Minimum direct gaps of crystals of space group Cm that contain oxygen

For 12 crystals of space group Cm that contain oxygen, the minimum direct gaps were calculated with r2SCAN using VASP, and the results are collected below. Each crystal structure had first been relaxed with PBEsol, and these calculations build on that. The mean atomic mass needs no calculation, since the formula alone fixes it.

```
crystal     mean atomic mass (u)  minimum direct gap (eV)
Al3InCd2O8                    39                    1.748
HfGe3O8                       44                    2.845
Y2HfGeO7                      49                    5.011
Y2HfSiO7                      45                    5.389
Sc3InO6                       35                    4.351
BaSrTi2O6                     42                    2.773
Y2HfTiO7                      47                    4.834
Y2AlGaO6                      37                    4.574
SiGeN2O                       29                    4.534
Cs3Rb5O4                      74                    0.801
KLiMoO4                       29                    4.457
La2TaAsO8                     55                    3.416
```

In this table, the mean atomic mass and the minimum direct gap show no clear relation.